A computational survey of change in volume per atom and maximum gap near the Fermi level in point defects in crystals that contain aluminium

For 10 point defects in crystals that contain aluminium, the change in volume per atom and maximum gap near the Fermi level were determined by calculation. The method was r2SCAN and the code was the unnamed code.

```
crystal	crystal structure	defect	change in volume (%)	max. gap near the Fermi level (eV)
LaAlO3	R-3c	W-doped, cell of 40 atoms	3.1	2.9
AlGaIn2P4	Pm	25% Si	2.6	0.6
AlInAsP	Pmm2	Se-doped, cell of 32 atoms	1.0	1.4
Al6C3N2	R-3m	Zn-doped, cell of 44 atoms	0.5	0.5
Al2SbAs	Cm	4.17% Ge	0.3	0.8
GaAlN2	P3m1	Fe-doped, cell of 32 atoms	0.2	1.6
AlN	wurtzite	Ga-doped, +2.4% biaxial strain in the (0001) plane, cell of 72 atoms	0.2	4.2
YSc3AlN5	Cm	Mg-doped, cell of 30 atoms	-0.4	0.9
LiZrAlPd	F-43m	Ta-doped, cell of 32 atoms	-0.7	0.9
YAlAsP	Pmm2	10% Si	-0.8	0.7
```

Within this set, the change in volume per atom shows no evident dependence on the maximum gap near the Fermi level. Of the crystals considered, W-doped LaAlO3 has the largest change in volume per atom, at 3.1 %, whereas YAlAsP with 10% Si has the smallest, at -0.8 %.